Crystals that contain fluorine: maximum atomic spin moment and formation energy

For 13 crystals that contain fluorine, the table gives maximum atomic spin moment and formation energy. The values come from PBE+U calculations that I run in VASP. The mean atomic mass is taken from the formula, not from the calculations.

```
crystal       structure  max. spin moment of an atom (μB)  formation energy (eV/atom)  mean atomic mass (u)
Sr4Mg3MnF16          Cm                               4.7                      -3.910                  32.6
Sr2Ca2Ni3F14      P-62m                               1.8                      -3.390                  33.2
EuNiF4           Cmc2_1                               6.7                      -3.229                  47.8
HfInNiF7           Cmcm                               1.9                      -3.170                  48.5
Cs2SrMn2F8         R-3m                               4.6                      -3.147                  47.3
Mg2NiOF4         Cmc2_1                               1.8                      -3.059                  24.9
Na4MnF7           I-4m2                               3.8                      -2.865                  23.3
Li4Mn3Cu2F18         C2                               3.8                      -2.652                  24.5
FePbF4           I4/mcm                               3.8                      -2.593                  56.5
GaTlNiF6          P-31c                               1.9                      -2.438                  49.6
MnSO3F           P2_1/c                               4.5                      -1.955                  25.7
Ni4OF6           P6_3mc                               1.9                      -1.877                  33.2
CoCuAgF6         P4_2nm                               2.9                      -1.853                  38.3
```

The formation energy tells you little about the maximum atomic spin moment here. The two show no clear link in this table. Nearly the same formation energy, -3.170 eV/atom for HfInNiF7 and -3.147 eV/atom for Cs2SrMn2F8, comes here with clearly different values of maximum atomic spin moment: 1.9 μB and 4.6 μB. Of all the crystals here, CoCuAgF6 comes out with the highest formation energy (-1.853 eV/atom), while Sr4Mg3MnF16 has the lowest (-3.910 eV/atom). Averaged over the crystals that contain strontium, 3 in all, the formation energy is -3.482 eV/atom. For the rest it is -2.569 eV/atom.